### Table of degree of spin polarisation near the Fermi level and maximum atomic spin moment: crystals that contain vanadium

The table lists degree of spin polarisation near the Fermi level and maximum atomic spin moment for 12 crystals that contain vanadium, calculated with PBE+U in GPAW 26.7.0. The geometries come from an earlier relaxation with PBEsol. The column of mean atomic mass follows directly from each formula.

\begin{tabular}{lrrrr}
\hline
crystal & structure & degree of spin polarisation (\%) & mean atomic mass (u) & max. spin moment of an atom (μB) \\
\hline
TaVSe5 & I4mm & 46.39 & 89.54 & 1.85 \\
VPb2SbO6 & Amm2 & 69.05 & 68.31 & 1.70 \\
La2VCoS6 & P4/mmm & 33.76 & 58.01 & 1.78 \\
VCuTeO & P4/nmm & 56.52 & 64.52 & 2.01 \\
VO2 & rutile & 100.00 & 27.65 & 1.17 \\
CaVPbO4 & I4mm & 92.66 & 51.75 & 1.15 \\
NbVO4 & Cmmm & 75.13 & 34.64 & 1.69 \\
Rb2KVF6 & Fm-3m & 100.00 & 37.50 & 1.91 \\
VGaSe4 & Cmmm & 13.74 & 72.76 & 1.69 \\
La2VCoSe6 & P4/mmm & 39.14 & 86.15 & 1.92 \\
VCuSeO & Pmm2 & 92.97 & 52.36 & 1.92 \\
VO2 & P4\_2/mnm & 100.00 & 27.65 & 1.17 \\
\hline
\end{tabular}

The degree of spin polarisation near the Fermi level is mostly lower where the mean atomic mass is higher. Compare TaVSe5 with La2VCoS6. With 89.54 u, TaVSe5 has the higher mean atomic mass (against 58.01 u), yet its degree of spin polarisation near the Fermi level of 46.39 % is higher than the 33.76 % of La2VCoS6. Averaged over the 7 crystals that contain oxygen, the degree of spin polarisation near the Fermi level is 83.76 %. Over the remaining crystals it is 46.61 %.